### Comparison of crystals that contain chlorine by calculated band gaps

For 8 crystals that contain chlorine, the band gaps were calculated with PBE+D3(BJ) using VASP 6.6.1, and the results are given in the table. Unlike the other quantities, the mean atomic mass was not calculated but derived from the formula.

```
crystal             band gap (eV)  mean atomic mass (u)
TiCl3 (R-3)                   0.4                    39
Cl3F (P2/m)                   0.8                    31
NaCl (CsCl type)              4.2                    29
HCCl3 (Pnma)                  4.8                    24
CdH4C4N2Cl2 (C2/m)            2.5                    20
HClF2 (P6/mmm)                1.1                    19
H3CCl (P1)                    5.3                    10
H5C2Cl (P1)                   4.6                     8
```

The largest band gap in the table is found for H3CCl (5.3 eV), and the smallest band gap for TiCl3 (0.4 eV). Across the table, a larger band gap mostly coincides with a lower mean atomic mass. Counter to the trend, NaCl shows a mean atomic mass of 29 u, which is higher than the 19 u found for HClF2, even though NaCl has the larger band gap (4.2 eV against 1.1 eV). The 4 crystals that contain carbon have a mean band gap of 4.3 eV, compared with 1.6 eV for the remaining crystals.